Using VASP 6.6.1 with PBE+D3(BJ), the density of states near the Fermi level, work function and interlayer binding energy were calculated for 6 sheets that contain tellurium, and the table below gives the values.

| crystal | form | DOS within 0.2 eV of the Fermi level (states/eV per atom) | work function (eV) | binding energy of the two layers (J/m²) |
|---|---|---|---|---|
| In2Te3 | parallel, Te over Te | 0.43 | 5.3 | 0.2404 |
| Ce2TeI2 | parallel, I over Te | 2.60 | 3.8 | 0.2670 |
| TiTe2 | parallel, Te over Te | 0.49 | 4.8 | 0.3499 |
| Tl2GePbTe2 | parallel, Te over Tl | 0.12 | 5.0 | 0.3674 |
| ZrTe2 | parallel, Te over a deeper Te | 0.32 | 4.9 | 0.5384 |
| VTe2 | parallel, Te over a deeper Te | 0.67 | 4.6 | 0.5831 |

A tendency can be seen for the density of states near the Fermi level to be lower in crystals whose work function is larger. For In2Te3 and Tl2GePbTe2 the tendency does not hold. With 5.3 eV, the work function of In2Te3 is larger than the 5.0 eV of Tl2GePbTe2, yet its density of states near the Fermi level, 0.43 states/eV per atom, is higher than 0.12 states/eV per atom.